The following table covers 10 crystals that contain indium. The volumes per atom given there were calculated in Quantum ESPRESSO with LDA. The mean atomic mass is simply derived from the formula and is not a calculated result.

| crystal | volume per atom (Å³) | mean atomic mass (u) |
|---|---|---|
| ScInN2 (P4/mmm) | 11.577 | 47 |
| InCd2AgSe4 (I-42m) | 26.698 | 95 |
| ScIn5N6 (P31m) | 14.806 | 59 |
| InBP2 (R3m) | 17.430 | 47 |
| InAs (rock salt) | 21.926 | 95 |
| LaIn3 (Cu3Au type) | 25.205 | 121 |
| Ga5InSbN5 (P3m1) | 14.088 | 55 |
| VInO4 (Cmcm) | 13.059 | 38 |
| GaIn3As4 (P-43m) | 25.899 | 89 |
| Sc3InC (Pm-3m) | 17.676 | 52 |

The volume per atom is largest for InCd2AgSe4 and smallest for ScInN2, at 26.698 Å³ and 11.577 Å³. There is a general tendency for the mean atomic mass to be higher where the volume per atom is larger.

An exception can be seen in InBP2, whose volume per atom (17.430 Å³) is larger than that of Ga5InSbN5 (14.088 Å³), while its mean atomic mass (47 u) is lower than that of Ga5InSbN5 (55 u). Of the crystals in the table, 3 contain nitrogen. Their mean volume per atom is 13.490 Å³, while that of the others is 21.128 Å³.